# Calculation record: mean nearest-neighbour distance and density of crystals that contain scandium

For 15 crystals that contain scandium, the mean nearest-neighbour distance and density were calculated with PET-OMat-S, using UPET 0.3.1, and are listed below. The column of mean atomic mass is derived from the formula alone.

```
crystal     structure  mean nearest-neighbour distance (Å)  density (g/cm³)  mean atomic mass (u)
Na3ScF6        P2_1/c                                 2.12            2.768                  22.8
ScB2P3           Cmcm                                 1.98            3.091                  26.6
Sc2Ti2O7         C2/m                                 1.89            3.340                  27.1
ScAl2InN4       P-42m                                 1.98            4.361                  33.7
YScMn2O6        P-3m1                                 2.00            4.618                  34.0
Sc2AlInN4        Pmmm                                 2.17            5.332                  36.0
YSc2N3         I4/mmm                                 2.23            4.816                  36.8
ScAgO2       P6_3/mmc                                 2.10            5.421                  46.2
ScInN2           Cmmm                                 2.28            6.342                  46.9
ScCo4Si         P-6m2                                 2.43            6.641                  51.5
ScNbFe4         P-6m2                                 2.56            7.359                  60.2
ScIn3B3           R3m                                 2.04            4.726                  60.3
Sc2TiNbAg4       Pmm2                                 2.89            7.331                  82.8
Lu3Sc5Se        P-62m                                 3.04            6.159                  92.1
Sc2HfNbAg4       Pmm2                                 2.91            8.516                  99.1
```

In the table, the mean nearest-neighbour distance of Lu3Sc5Se (3.04 Å) is the largest, and that of Sc2Ti2O7 (1.89 Å) the smallest. Crystals with a larger mean nearest-neighbour distance tend to have a higher density. The tendency does not hold for Na3ScF6 compared with ScAl2InN4. Although the mean nearest-neighbour distance of Na3ScF6 is larger, at 2.12 Å against 1.98 Å, its density of 2.768 g/cm³ is lower than the 4.361 g/cm³ of ScAl2InN4. A further exception concerns Lu3Sc5Se and ScNbFe4: Lu3Sc5Se has the larger mean nearest-neighbour distance (3.04 Å against 2.56 Å), yet its density is lower (6.159 g/cm³ against 7.359 g/cm³). Na3ScF6 and ScAgO2 have nearly the same mean nearest-neighbour distance (2.12 Å and 2.10 Å) but clearly different densities (2.768 g/cm³ and 5.421 g/cm³).